**On the density and volume per atom of crystals of space group R3m**

Using CP2K with optB88-vdW, we computed density and volume per atom for 16 crystals of space group R3m. The values follow.

```
crystal	density (g/cm³)	volume per atom (Å³)
NaGaTe2	4.36	33.089
CaSiTe3	4.91	30.488
Sc2GeTe4	5.24	30.445
ZnPbS2	5.14	27.199
ZrPbS3	5.14	25.488
Ge2SnSb2S6	4.31	24.506
Si6SnPb	4.22	24.308
AlGa4As5	4.71	23.967
WTeS	8.53	22.289
NaLiBrCl	2.80	21.517
ScNbPS2	3.93	19.698
NbS2	4.44	19.555
ZnSnN2	6.18	14.245
InGaZnO4	6.10	12.213
ZnGeN2	5.70	12.097
ZnSiN2	4.66	10.812
```

No clear link between the volume per atom and the density appears here. Density is the mean atomic mass divided by the volume per atom. With the mass in u and the volume in Å³, multiplying by 1.6605 gives g/cm³. The highest density belongs to WTeS (8.53 g/cm³), the lowest to NaLiBrCl (2.80 g/cm³).